The table below lists the density, formation energy and mean nearest-neighbour distance of 16 crystals of space group Pnma, calculated with PET-OMat-S in UPET 0.3.1. Unlike the other columns, the mean atomic mass comes straight from the formula and not from the calculations.

| crystal | density (g/cm³) | mean atomic mass (u) | formation energy (eV/atom) | mean nearest-neighbour distance (Å) |
|---|---|---|---|---|
| MgH2 | 1.756 | 8.8 | −0.1081 | 1.997 |
| Na2S | 1.985 | 26.0 | −1.0444 | 2.796 |
| SrCaGe | 3.577 | 66.8 | −0.6086 | 3.141 |
| SrBr2 | 3.764 | 82.5 | −2.2881 | 3.126 |
| Ca3Au | 3.990 | 79.3 | −0.4874 | 3.034 |
| Ca2Pb | 4.829 | 95.8 | −0.5561 | 3.252 |
| BiSbSe3 | 6.273 | 113.5 | −0.3058 | 2.736 |
| MnCoB | 7.597 | 41.6 | −0.3433 | 2.117 |
| Co2As | 8.913 | 64.3 | −0.1302 | 2.312 |
| Ni3Sn2 | 8.981 | 82.7 | −0.2602 | 2.540 |
| Co2Ge | 9.101 | 63.5 | −0.1543 | 2.372 |
| PdSn | 9.386 | 112.6 | −0.5223 | 2.707 |
| IrGe | 13.731 | 132.4 | −0.3211 | 2.506 |
| GaIr | 14.258 | 131.0 | −0.2959 | 2.543 |
| Pt2Ge | 15.989 | 154.3 | −0.3472 | 2.479 |
| W3C | 17.737 | 140.9 | 0.1658 | 2.211 |

In most cases, the crystals whose mean atomic mass is higher are also those whose density is higher. Not every pair fits. Take Ca2Pb (mean atomic mass 95.8 u, density 4.829 g/cm³) and Co2Ge (mean atomic mass 63.5 u, density 9.101 g/cm³): Ca2Pb has the higher mean atomic mass, yet its density is lower. Because density equals the mean atomic mass divided by the volume per atom, Ca2Pb can be less dense than Co2Ge despite its heavier atoms. Its volume per atom is 32.938 Å³, against 11.586 Å³ for Co2Ge.